Below we give the maximum gap near the Fermi level and maximum atomic spin moment for 6 point defects in crystals that contain titanium, as calculated with PBE in CP2K. All calculations use structures that we first relax with PBEsol.

| crystal | crystal structure | defect | max. gap near the Fermi level (eV) | max. spin moment of an atom (μB) |
|---|---|---|---|---|
| ZrTi2Pb3O9 | Pmm2 | Ti vacancy, cell of 29 atoms | 2.0 | 0.0 |
| TiSnO4 | F-43m | Ga-doped, cell of 24 atoms | 3.5 | 0.2 |
| Ti2Pt2SiGe | P-4m2 | Pt-on-Ge antisite, −0.75% biaxial strain in the (001) plane, cell of 48 atoms | 0.4 | 0.3 |
| BaTiO3 | R3m | Ti vacancy, cell of 34 atoms | 2.4 | 0.3 |
| Mg2Ti3O8 | P6_3mc | Mg vacancy (4-fold site), cell of 25 atoms | 1.8 | 0.7 |
| SrTiO3 | P4/mmm | P-doped, +1% biaxial strain in the (001) plane, cell of 30 atoms | 0.3 | 0.8 |

- The maximum atomic spin moment and the maximum gap near the Fermi level run in opposite directions: where the maximum atomic spin moment is larger, the maximum gap near the Fermi level is usually smaller.
- Ga-doped TiSnO4 and the Ti vacancy in ZrTi2Pb3O9 illustrate a departure: the maximum atomic spin moment is 0.2 μB for Ga-doped TiSnO4 and 0.0 μB for the Ti vacancy in ZrTi2Pb3O9, but the maximum gap near the Fermi level of Ga-doped TiSnO4 (3.5 eV) is larger than that of the Ti vacancy in ZrTi2Pb3O9 (2.0 eV).
- The table spans maximum gap near the Fermi level values between 0.3 eV, for P-doped SrTiO3, and 3.5 eV, for Ga-doped TiSnO4.